Using SIESTA with LDA, longitudinal speed of sound and lattice parameter a were computed for 14 crystals of the CsCl type, and these values make up the table below.

| crystal | longitudinal speed of sound (km/s) | a (Å) |
|---|---|---|
| FeCo | 6.23 | 2.7701 |
| VMn | 7.64 | 2.8161 |
| AlRh | 6.58 | 2.9529 |
| AlRu | 6.87 | 2.9564 |
| AlPd | 5.64 | 3.0196 |
| NiSn | 4.09 | 3.1181 |
| ScRh | 5.78 | 3.1580 |
| TaW | 4.64 | 3.1868 |
| ZrRu | 5.90 | 3.2145 |
| PtSn | 3.52 | 3.3053 |
| YRh | 4.70 | 3.3568 |
| CaPd | 4.14 | 3.4053 |
| YZn | 4.15 | 3.4539 |
| LiPb | 2.63 | 3.4736 |

Lattice parameter a and longitudinal speed of sound tend to move in opposite directions here, a larger lattice parameter a mostly coming with a lower longitudinal speed of sound. Against the tendency, YRh combines a larger lattice parameter a than NiSn (3.3568 Å against 3.1181 Å) with a longitudinal speed of sound that is higher (4.70 km/s against 4.09 km/s). Among the crystals, 3 contain aluminium. Their mean longitudinal speed of sound is 6.36 km/s, while that of the others is 4.86 km/s. Reading down the column, VMn has the highest longitudinal speed of sound, 7.64 km/s, and LiPb the lowest, 2.63 km/s.